Boron-doped crystals compared by substitution energy and gap between filled and empty levels

For this comparison I took 8 boron-doped crystals and calculated their substitution energy and gap between filled and empty levels with PBE, using Quantum ESPRESSO 7.5.

```
crystal  crystal structure                     defect  substitution energy (eV)  gap between filled and empty levels (eV)
GaAlN2              Pmc2_1  B-doped, cell of 32 atoms                     0.304                                      3.00
Al2GaN3               P3m1  B-doped, cell of 48 atoms                     0.331                                      2.96
MgC2                I4/mmm  B-doped, cell of 24 atoms                     1.795                                      0.50
GeO2              P4_12_12  B-doped, cell of 24 atoms                     0.418                                      0.35
ZnBeO2                P3m1  B-doped, cell of 36 atoms                     2.795                                      0.00
Si2GeSn               P3m1  B-doped, cell of 36 atoms                     0.473                                      0.00
TiSi4C5                R3m  B-doped, cell of 40 atoms                     1.924                                      0.00
ZnGeO3                 R-3  B-doped, cell of 40 atoms                     0.508                                      0.00
```

On average, the gap between filled and empty levels is 0.12 eV for the 3 crystals that contain germanium and 1.29 eV for the rest. Crystals with a larger gap between filled and empty levels mostly turn out to have a lower substitution energy. B-doped MgC2 and B-doped Si2GeSn break the pattern. With 0.50 eV, B-doped MgC2 has the larger gap between filled and empty levels (against 0.00 eV for B-doped Si2GeSn), while its substitution energy of 1.795 eV is higher than the 0.473 eV of B-doped Si2GeSn. These are neutral defects, with energies counted for atoms exchanged with the pure elements.